## Calculated band gap and volume per atom for crystals of space group I-42m

The table below lists band gap and volume per atom for 14 crystals of space group I-42m. All values were calculated with PBEsol in the unnamed code.

```
crystal     band gap (eV)  volume per atom (Å³)
CdCu2SnS4            0.00                 20.70
Ga4GeSb2Se           0.00                 26.10
NbCu3S4              0.33                 18.14
AlGaAg2S4            0.95                 20.79
LiGa2CuTe4           0.19                 27.69
BeAl2SiP4            1.17                 18.47
BaCaHf2O6            4.11                 13.53
BeAl2SiAs4           1.05                 20.79
BeAl2SiN4            3.28                  9.43
AlGaIn2S4            0.00                 22.22
GaInCu2Se4           0.00                 22.73
MgCu2SnSe4           0.00                 23.60
TiFeCu2Se4           0.00                 21.01
FeCu2GeSe4           0.00                 20.98
```

Band gap and volume per atom mostly move in opposite directions. Where the band gap is larger, the volume per atom is usually smaller. LiGa2CuTe4 is one case that doesn't fit. Its band gap of 0.19 eV is larger than the 0.00 eV of CdCu2SnS4. Its volume per atom of 27.69 Å³ is larger than the 20.70 Å³ of CdCu2SnS4.